### Crystals that contain aluminium: mean nearest-neighbour distance, density and formation energy

Each row is one of 6 crystals that contain aluminium, with its calculated mean nearest-neighbour distance, density and formation energy. The method was PBEsol, and the program was GPAW.

| crystal | structure | mean nearest-neighbour distance (Å) | density (g/cm³) | formation energy (eV/atom) |
|---|---|---|---|---|
| AlIn3 | Cu3Au type | 3.21 | 6.61 | 0.11 |
| Al5Ag | C2/m | 2.82 | 4.12 | −0.02 |
| TaAlCuAg | P4mm | 2.64 | 10.50 | −0.08 |
| ZnAlGa | R-3m | 2.57 | 5.08 | 0.04 |
| Li8Al3GaRh4 | P-43m | 2.56 | 4.85 | −0.45 |
| Al3Cu2Ir | Fmm2 | 2.46 | 8.02 | −0.25 |

The formation energy of AlIn3 is the highest here, at 0.11 eV/atom. That of Li8Al3GaRh4 is the lowest, at −0.45 eV/atom. Formation energy and mean nearest-neighbour distance go together, as a rule. A higher formation energy mostly comes with a larger mean nearest-neighbour distance. Compare ZnAlGa with Al5Ag. The formation energy is 0.04 eV/atom for ZnAlGa and −0.02 eV/atom for Al5Ag. The mean nearest-neighbour distance is 2.57 Å and 2.82 Å. So ZnAlGa has the higher formation energy and yet the smaller mean nearest-neighbour distance.